I calculated the minimum direct gaps of 8 crystals that contain sulfur with SCAN, using GPAW, and collected the results in the table below. Before these calculations, each structure was relaxed with PBE+D3(BJ). Do not count the mean atomic mass among the results. You can work it out from the formula.

\begin{tabular}{lrrr}
\hline
crystal & structure & mean atomic mass (u) & minimum direct gap (eV) \\
\hline
PtS2 & CdI2 type & 86.4 & 0.94 \\
In2SeS & R3m & 85.2 & 0.75 \\
In2SeS & P-6m2 & 85.2 & 0.73 \\
HfPtS4 & P2/m & 83.6 & 1.22 \\
HfS2 & CdI2 type & 80.9 & 2.11 \\
MoSeS & P-6m2 & 69.0 & 0.88 \\
TiSnSe2S2 & P3m1 & 64.8 & 0.48 \\
Cu2WS4 & I-42m & 62.7 & 1.87 \\
\hline
\end{tabular}

Look at the minimum direct gap and mean atomic mass columns side by side. No clear trend appears in this set. Now group the crystals. Take the 4 that contain selenium. Their minimum direct gap averages 0.71 eV. For the rest, the average is 1.53 eV.